**Band gap, effective electron mass and effective hole mass of crystals that contain zirconium**

The table below collects the band gap, effective electron mass and effective hole mass for 7 crystals that contain zirconium, computed with WC in Quantum ESPRESSO. These calculations start from structures relaxed earlier with another method, namely PBEsol. Mean atomic mass is different: there is no calculation behind it, just the chemical formula.

| crystal | structure | band gap (eV) | electron mass (mₑ) | mean atomic mass (u) | hole mass (mₑ) |
|---|---|---|---|---|---|
| Zr2Pb3O7 | I4/mmm | 2.0 | 0.40 | 76.3 | 0.5 |
| ZrHf2TiO8 | I-4 | 3.4 | 2.92 | 52.0 | 1.6 |
| ZrSnO4 | Cmmm | 2.1 | 0.36 | 45.7 | 1.7 |
| ZrHfTiGeO8 | I-4 | 3.3 | 2.39 | 43.2 | 2.0 |
| ZrHfTiSiO8 | I-4 | 3.2 | 2.34 | 39.5 | 2.3 |
| ZrGeO4 | Cmmm | 1.3 | 0.36 | 38.0 | 1.7 |
| ZrSiO4 | Cmmm | 1.4 | 0.57 | 30.6 | 1.7 |

On average, the 3 crystals that contain titanium come to an effective electron mass of 2.55 mₑ, while the remaining crystals average 0.42 mₑ. There's a trend here: go to a larger effective electron mass and the band gap tends to be larger too. Take ZrSiO4 and ZrSnO4, though. The effective electron mass of ZrSiO4 is larger, 0.57 mₑ to 0.36 mₑ, but its band gap, at 1.4 eV, is smaller than the 2.1 eV of ZrSnO4. So keep in mind that some of these crystals exist only on paper. Calculations of this kind cannot say whether all of them can be made.